Crystals with the rock-salt structure: net spin moments per atom

Here are 8 crystals with the rock-salt structure with their net spin moments per atom. These values come from PW91 calculations run in PySCF. The crystal structures were relaxed beforehand with PBEsol, not with the method used for these values. The mean atomic mass column needs no calculation at all, since the formula fixes it.

```
crystal	mean atomic mass (u)	net moment per atom (μB)
SmS	91.21	2.960
TbAs	116.93	3.446
GdSb	139.50	3.514
GdN	85.63	3.499
GdC	84.63	3.618
GdBi	183.12	3.514
GdAs	116.09	3.502
GdP	94.11	3.498
```

The net spin moment per atom ranges from 2.960 μB for SmS up to 3.618 μB for GdC. Mean atomic mass and net spin moment per atom don't seem to be connected in any obvious way here.